Computed band gap, maximum zone-centre phonon frequency without LO shift and effective electron mass for crystals that contain magnesium

We consider 10 crystals that contain magnesium. Their band gap, maximum zone-centre phonon frequency without LO shift and effective electron mass were calculated at the PBE level with the unnamed plane-wave code and are listed in the table.

<table>
<tr><th>crystal</th><th>band gap (eV)</th><th>max. phonon at Γ, no LO shift (cm⁻¹)</th><th>electron mass (mₑ)</th></tr>
<tr><td>MgZnSi4O10 (Amm2)</td><td>3.7</td><td>878.11</td><td>0.41</td></tr>
<tr><td>MgZrSeC (P3m1)</td><td>1.0</td><td>759.63</td><td>0.99</td></tr>
<tr><td>MgZnSn4O10 (Amm2)</td><td>1.3</td><td>705.77</td><td>0.24</td></tr>
<tr><td>Mg2ZrSiO6 (R3)</td><td>4.7</td><td>689.62</td><td>0.95</td></tr>
<tr><td>MgS (P3m1)</td><td>3.4</td><td>408.29</td><td>0.26</td></tr>
<tr><td>Mg3ZnHg2S6 (P3m1)</td><td>1.0</td><td>383.50</td><td>0.16</td></tr>
<tr><td>MgZn2Cd2S5 (R3m)</td><td>1.5</td><td>371.06</td><td>0.17</td></tr>
<tr><td>Mg2Zn2TeSe3 (P3m1)</td><td>0.7</td><td>317.14</td><td>0.13</td></tr>
<tr><td>Mg2ZnCdSe4 (Pm)</td><td>1.5</td><td>279.57</td><td>0.14</td></tr>
<tr><td>MgZn2PbTe4 (P-4m2)</td><td>0.8</td><td>265.87</td><td>0.24</td></tr>
</table>

A higher maximum zone-centre phonon frequency without LO shift is mostly accompanied by a larger effective electron mass in this set, though not in every case. Compared with MgZn2PbTe4, Mg3ZnHg2S6 has a higher maximum zone-centre phonon frequency without LO shift (383.50 cm⁻¹ versus 265.87 cm⁻¹) but an effective electron mass that is smaller (0.16 mₑ versus 0.24 mₑ), contrary to the general tendency. Of all entries, MgZrSeC shows the largest effective electron mass and Mg2Zn2TeSe3 the smallest, at 0.99 mₑ and 0.13 mₑ respectively. Averaged over the 7 crystals that contain zinc, the effective electron mass is 0.21 mₑ. For the remaining crystals, the average is 0.73 mₑ.